Crystals that contain lithium: volume per atom and minimum optical phonon frequency

We ran PBEsol in SIESTA on 16 crystals that contain lithium. What came out is the volume per atom and minimum optical phonon frequency you see in the table.

```
crystal,volume per atom (Å³),min. optical phonon at Γ (cm⁻¹)
Li2AgSn (F-43m),17.101,134
LiInSn (half-Heusler),25.263,157
Li3Mg (P6_3/mmc),19.783,88
Li2SnF6 (P-31m),11.025,170
CaLiMg2 (P4/mmm),25.197,154
Li3Zn (Fm-3m),15.409,214
LiInO (P4/mmm),13.403,77
LiAgF2 (P4/mmm),13.014,-206
Li6BiP (P-6m2),17.798,80
LiCdAg2 (Heusler),16.844,106
LiTeH (Pmc2_1),22.513,22
LiBiSe3 (R-3c),24.829,-94
Li2CdGeTe4 (I-42m),30.887,23
LiLuF4 (P2/c),11.372,101
LiAlSn (half-Heusler),21.986,267
LiBiO3 (R3c),11.950,144
```

Which crystal has the highest minimum optical phonon frequency? That's LiAlSn, at 267 cm⁻¹. The lowest belongs to LiAgF2, at −206 cm⁻¹. What about the minimum optical phonon frequency and the volume per atom? In this table I don't see a clear link between them.

A quick word on the phonon table. We write imaginary frequencies as negative numbers. If you see one, the structure is not stable as it stands.